Listed in this table are 7 crystals with the spinel structure that contain oxygen, together with their elastic constant C11, density and shear modulus. All values were calculated with PBE using SIESTA.

```json
[
  {"crystal": "MgIr2O4", "C11 (GPa)": 219.8, "density (g/cm³)": 9.360, "shear modulus (GPa)": 40.7},
  {"crystal": "MgRh2O4", "C11 (GPa)": 211.8, "density (g/cm³)": 6.020, "shear modulus (GPa)": 49.0},
  {"crystal": "Sc2CdO4", "C11 (GPa)": 189.0, "density (g/cm³)": 4.714, "shear modulus (GPa)": 55.2},
  {"crystal": "Mg2SnO4", "C11 (GPa)": 184.4, "density (g/cm³)": 4.609, "shear modulus (GPa)": 63.6},
  {"crystal": "Rb2MoO4", "C11 (GPa)": 70.9, "density (g/cm³)": 3.847, "shear modulus (GPa)": 18.2},
  {"crystal": "Li2MoO4", "C11 (GPa)": 100.4, "density (g/cm³)": 3.708, "shear modulus (GPa)": 36.1},
  {"crystal": "Mg2SiO4", "C11 (GPa)": 301.5, "density (g/cm³)": 3.417, "shear modulus (GPa)": 113.0}
]
```

The density and the elastic constant C11 do not appear to be related in any systematic way here. Averaged over the 4 crystals that contain magnesium, the density amounts to 5.851 g/cm³. For the others, the average is 4.090 g/cm³. The density ranges from 3.417 g/cm³ for Mg2SiO4 to 9.360 g/cm³ for MgIr2O4.